Distance to the site's neighbours and change in volume per atom of point defects in crystals that contain potassium

The table below lists the distance to the site's neighbours and change in volume per atom of 11 point defects in crystals that contain potassium, all calculated with PBE in GPAW.

```json
[
  {"crystal": "K2AgAs", "crystal structure": "Cmcm", "defect": "Sr-doped, cell of 32 atoms", "mean distance to neighbours (Å)": 3.75, "change in volume (%)": -0.5},
  {"crystal": "K2MgZnF6", "crystal structure": "Fm-3m", "defect": "Cs-doped, cell of 30 atoms", "mean distance to neighbours (Å)": 2.97, "change in volume (%)": 2.4},
  {"crystal": "KNbH3", "crystal structure": "R-3m", "defect": "Ti-doped, −1% biaxial strain in the (111) plane, cell of 35 atoms", "mean distance to neighbours (Å)": 1.98, "change in volume (%)": -0.1},
  {"crystal": "K2PtBr4", "crystal structure": "P4/mmm", "defect": "12.5% Se, +2.4% biaxial strain in the (001) plane", "mean distance to neighbours (Å)": 2.36, "change in volume (%)": -1.2},
  {"crystal": "KBr", "crystal structure": "R-3m", "defect": "6.25% Ba, −2.4% biaxial strain in the (111) plane", "mean distance to neighbours (Å)": 3.29, "change in volume (%)": 2.2},
  {"crystal": "K", "crystal structure": "bcc", "defect": "Sr-doped, cell of 32 atoms", "mean distance to neighbours (Å)": 4.50, "change in volume (%)": -0.9},
  {"crystal": "KZnP", "crystal structure": "P6_3/mmc", "defect": "Sr-doped, −1% biaxial strain in the (0001) plane, cell of 24 atoms", "mean distance to neighbours (Å)": 3.39, "change in volume (%)": -1.6},
  {"crystal": "KNaSe", "crystal structure": "Pnma", "defect": "12.5% Cd", "mean distance to neighbours (Å)": 3.00, "change in volume (%)": 1.1},
  {"crystal": "K2NaInP2", "crystal structure": "C2/c", "defect": "Pb-doped, cell of 24 atoms", "mean distance to neighbours (Å)": 2.80, "change in volume (%)": 2.0},
  {"crystal": "RbKH2", "crystal structure": "R-3m", "defect": "Ba-doped, cell of 28 atoms", "mean distance to neighbours (Å)": 2.76, "change in volume (%)": 1.2},
  {"crystal": "CsK5Cl6", "crystal structure": "C2/m", "defect": "16.7% Te", "mean distance to neighbours (Å)": 3.53, "change in volume (%)": 5.5}
]
```

Looking at change in volume per atom alone, CsK5Cl6 with 16.7% Te leads with 5.5 %, and Sr-doped KZnP trails with −1.6 %. In this table, distance to the site's neighbours and change in volume per atom show no clear relation to each other.